# Calculated values of lattice parameter a and band gap for crystals of space group R-3c that contain nitrogen

Calculations with PBEsol, carried out in Quantum ESPRESSO, gave the lattice parameter a and band gap of 8 crystals of space group R-3c that contain nitrogen shown in the table. The values of mean atomic mass were taken from the formulas and were not part of the computed results.

| crystal | mean atomic mass (u) | a (Å) | band gap (eV) |
|---|---|---|---|
| LiNO3 | 14 | 4.684 | 3.084 |
| NaNO3 | 17 | 5.113 | 3.050 |
| Ga2C3N6 | 24 | 5.593 | 1.823 |
| NaS3N | 27 | 6.750 | 0.000 |
| In2C3N6 | 32 | 6.084 | 2.136 |
| AgNO3 | 34 | 5.097 | 1.563 |
| NaSe3N | 55 | 5.724 | 0.000 |
| Zr3N2 | 60 | 5.597 | 0.000 |

The mean band gap was 2.566 eV among the 3 crystals that contain oxygen and 0.792 eV among those that did not. A tendency was seen for the mean atomic mass to be lower in crystals with a larger band gap. For AgNO3 and NaS3N, the relation was reversed: AgNO3 had the larger band gap (1.563 eV, compared with 0.000 eV), yet its mean atomic mass (34 u) was higher than that of NaS3N (27 u). Band gaps calculated with PBEsol are usually smaller than measured ones.